Crystals of space group P3m1 that contain sulfur: band gap, effective hole mass and effective electron mass

We calculated the band gap, effective hole mass and effective electron mass for 8 crystals of space group P3m1 that contain sulfur using GLLB-SC in GPAW 26.7.0, and the results are gathered in the table. Be aware that the structures were not relaxed with the same method. The relaxation was done earlier with rev-vdW-DF2. The mean atomic mass is not a calculated result. It follows directly from the chemical formula. Keep in mind that such calculations say nothing about whether each of these crystals can actually be made. Some are known only from calculations.

| crystal | band gap (eV) | mean atomic mass (u) | hole mass (mₑ) | electron mass (mₑ) |
|---|---|---|---|---|
| Mo2Te3S | 0.42 | 101.13 | 1.287 | 0.8 |
| Sn2SeS3 | 1.35 | 68.76 | 0.605 | 0.4 |
| HfSn2SeS5 | 1.43 | 72.80 | 0.599 | 0.5 |
| Zr3Hf2Se3S7 | 1.15 | 72.80 | 0.401 | 0.7 |
| TiSn2SeS5 | 0.65 | 58.28 | 0.591 | 1.0 |
| GeBi3SbS7 | 1.17 | 87.15 | 0.462 | 0.3 |
| ZrSn2SeS5 | 1.42 | 63.10 | 0.623 | 0.5 |
| Mo2SeS3 | 1.17 | 61.18 | 0.865 | 0.6 |

As a rough rule in this set, the larger the effective electron mass, the smaller the band gap, with some pairs breaking the pattern. HfSn2SeS5 runs against this trend. Its effective electron mass is larger than that of GeBi3SbS7 (0.5 mₑ against 0.3 mₑ), yet its band gap is larger (1.43 eV against 1.17 eV). At 1.0 mₑ, TiSn2SeS5 tops the table in effective electron mass, while GeBi3SbS7 sits at the bottom with 0.3 mₑ.